For 16 crystals that contain rhodium I ran AM05 calculations in VASP. The table shows the resulting density and mean nearest-neighbour distance. The mean atomic mass column comes straight from the chemical formula, not from the calculations.

| crystal | density (g/cm³) | mean atomic mass (u) | mean nearest-neighbour distance (Å) |
|---|---|---|---|
| PdRhO2 (R-3m) | 8.5 | 60.3 | 1.989 |
| Mn2CoRhGe2 (P-6m2) | 9.1 | 69.5 | 2.422 |
| Al6Co2RhRu3 (Cmmm) | 7.5 | 57.2 | 2.514 |
| RhIrMo6 (Pm-3) | 12.1 | 108.9 | 2.532 |
| Rh3Pb2Se2 (R-3m) | 10.8 | 125.9 | 2.544 |
| ZnRh2Ge3 (Fmm2) | 8.9 | 81.5 | 2.563 |
| AlRh (CsCl type) | 8.2 | 64.9 | 2.572 |
| MnRh2Ge (Heusler) | 10.3 | 83.3 | 2.592 |
| CdRh2Ge3 (Fmm2) | 9.2 | 89.4 | 2.599 |
| BaRh2As2 (I4/mmm) | 7.9 | 98.6 | 2.622 |
| RhRu (C2) | 12.8 | 102.0 | 2.622 |
| RhW (Pmma) | 16.7 | 143.4 | 2.682 |
| TaNbRhRu5 (Pmm2) | 12.9 | 110.3 | 2.709 |
| In2Rh (P4/mmm) | 8.9 | 110.8 | 2.728 |
| HfRh3 (Cu3Au type) | 13.8 | 121.8 | 2.744 |
| RhBi (NiAs type) | 12.6 | 155.9 | 2.756 |

The mean nearest-neighbour distance ranges from 1.989 Å for PdRhO2 up to 2.756 Å for RhBi. I see a tendency for a higher mean atomic mass to come with a larger mean nearest-neighbour distance, with a few entries that don't follow it. I'd point to Rh3Pb2Se2 and BaRh2As2 as one exception. The mean atomic mass is 125.9 u for Rh3Pb2Se2 and 98.6 u for BaRh2As2, while the mean nearest-neighbour distance is 2.544 Å for Rh3Pb2Se2 and 2.622 Å for BaRh2As2, so the mean nearest-neighbour distance of Rh3Pb2Se2 is smaller despite its higher mean atomic mass. A further case is RhIrMo6 against MnRh2Ge. Although RhIrMo6 has the higher mean atomic mass (108.9 u vs. 83.3 u), the mean nearest-neighbour distance of RhIrMo6 is smaller than that of MnRh2Ge, 2.532 Å vs. 2.592 Å.